The formation energy and mean nearest-neighbour distance of crystals that contain boron

Using VASP and r2SCAN, I worked out the formation energy and mean nearest-neighbour distance of 12 crystals that contain boron. The results are gathered in the table. Unlike the other values, the mean atomic mass comes straight from the chemical formula.

| crystal | structure | formation energy (eV/atom) | mean atomic mass (u) | mean nearest-neighbour distance (Å) |
|---|---|---|---|---|
| AlMoB | Cmcm | -0.484 | 44.6 | 2.156 |
| BaSnB2O6 | R-3 | -2.628 | 37.4 | 1.581 |
| AlB3N4 | P-43m | -1.133 | 14.4 | 1.639 |
| GaBP2 | P-3m1 | 0.269 | 35.6 | 2.192 |
| Ga5B2N7 | R3m | -0.556 | 33.4 | 1.777 |
| B2Te5 | I4/m | 0.169 | 94.2 | 2.392 |
| In2BBi2P | I-4m2 | 0.262 | 114.9 | 2.525 |
| RbZn2BCl2O3 | R32 | -2.056 | 38.4 | 1.912 |
| GaBSbAs | Pmm2 | 0.104 | 69.3 | 2.294 |
| InBSbAs | Pmm2 | 0.243 | 80.6 | 2.286 |
| VMn3Al2B4 | Cm | -0.426 | 31.3 | 1.999 |
| B5SbAs2P2 | Imm2 | -0.094 | 38.8 | 2.048 |

In2BBi2P has the largest mean nearest-neighbour distance here (2.525 Å), while BaSnB2O6 sits at the other end with 1.581 Å. Crystals with a larger mean nearest-neighbour distance mostly turn out to have a higher formation energy as well. The tendency does not hold for B2Te5 compared with GaBP2. Although the mean nearest-neighbour distance of B2Te5 is larger (2.392 Å against 2.192 Å), its formation energy, 0.169 eV/atom, is lower than the 0.269 eV/atom of GaBP2.